# Crystals that contain carbon compared by density, volume per atom and formation energy

For 9 crystals that contain carbon, the table gives density, volume per atom and formation energy as calculated with PBEsol in Quantum ESPRESSO.

| crystal | density (g/cm³) | volume per atom (Å³) | formation energy (eV/atom) |
|---|---|---|---|
| Zr2CN (P3m1) | 7.05 | 12.3 | -1.485 |
| Hf8C3N3 (C2/m) | 13.27 | 13.5 | -1.277 |
| ZrHfC2 (R-3m) | 9.77 | 12.5 | -0.981 |
| Y2Hf3PC4 (R3m) | 9.06 | 14.5 | -0.808 |
| Ta3AlC4 (Cmmm) | 12.07 | 10.6 | -0.432 |
| Cr2C (P-3m1) | 6.75 | 9.5 | -0.120 |
| LaYB6C6 (R3m) | 4.48 | 9.7 | -0.078 |
| NbW7C8 (Fm-3m) | 14.81 | 10.3 | 0.087 |
| Ru2C3 (P6_3/mmc) | 8.71 | 9.1 | 0.511 |

Looking at the formation energy alone, the range runs from -1.485 eV/atom for Zr2CN to 0.511 eV/atom for Ru2C3. As a rule, a higher formation energy goes with a smaller volume per atom in this table. Against the trend, the volume per atom of Y2Hf3PC4 (14.5 Å³) is larger than that of Zr2CN (12.3 Å³), even though the formation energy of Y2Hf3PC4 is higher, -0.808 eV/atom against -1.485 eV/atom. NbW7C8 and Cr2C also go against the tendency. The formation energy of NbW7C8 is higher, 0.087 eV/atom compared with -0.120 eV/atom, but the volume per atom of NbW7C8 is larger, 10.3 Å³ compared with 9.5 Å³. Taking the 3 crystals that contain hafnium as one group, their mean formation energy is -1.022 eV/atom, against -0.253 eV/atom for the rest.